Table contents: formation energy and transverse speed of sound of 12 crystals of space group R3, from MACE-MPA-0 calculations performed with MACE.

| crystal | formation energy (eV/atom) | transverse speed of sound (km/s) |
|---|---|---|
| In5BN6 | 0.036 | 2.8 |
| PdPt3BiSb7 | -0.411 | 2.0 |
| LiAgIr2O6 | -0.863 | 2.4 |
| Al3GaS6 | -0.873 | 3.5 |
| Sc2AlInSe6 | -1.116 | 2.2 |
| MgCdSn2O6 | -1.912 | 3.0 |
| Li2NbAsO6 | -2.119 | 2.7 |
| ScIn3O6 | -2.195 | 3.2 |
| YAlGaInO6 | -2.591 | 3.6 |
| ScGaO3 | -2.733 | 3.9 |
| Mg2HfGeO6 | -2.770 | 3.6 |
| ScAlO3 | -3.349 | 5.0 |

- Crystals with a higher transverse speed of sound tend to have a lower formation energy.
- Compared with Sc2AlInSe6, In5BN6 has a higher transverse speed of sound (2.8 km/s against 2.2 km/s), while its formation energy is higher (0.036 eV/atom against -1.116 eV/atom).
- A second exception is Al3GaS6 against Li2NbAsO6: the transverse speed of sound of Al3GaS6 is higher (3.5 km/s against 2.7 km/s), yet its formation energy is higher (-0.873 eV/atom against -2.119 eV/atom).